### Effective electron mass, band gap and effective hole mass across crystals of space group P4/mmm that contain oxygen

Calculations with PBE in CP2K supplied the effective electron mass, band gap and effective hole mass shown for the 7 crystals of space group P4/mmm that contain oxygen in this table. Atomic positions and cells were taken from a prior relaxation with r2SCAN.

```
crystal      electron mass (mₑ)  band gap (eV)  hole mass (mₑ)
Ca2TiSnO6                 0.653          1.829            1.21
Sr3HfTi2O9                0.622          1.786            1.24
BaHf2SnO6                 0.617          2.821            0.53
La2ScAlO6                 0.460          2.801            0.77
Sr2ScNbO6                 0.427          0.775            1.46
Ba4Sn5PbO15               0.168          0.698            1.82
ScAlBi2O6                 0.154          0.692            1.49
```

On the whole, the band gap runs against the effective hole mass. Where the effective hole mass is larger, the band gap is usually smaller. Compare Ba4Sn5PbO15 with ScAlBi2O6. The former has the larger effective hole mass, 1.82 mₑ against 1.49 mₑ, but its band gap is larger, 0.698 eV against 0.692 eV. Of the crystals in the table, BaHf2SnO6 has the largest band gap, at 2.821 eV, and ScAlBi2O6 has the smallest, at 0.692 eV.

With PBE, calculated band gaps tend to fall below the measured values.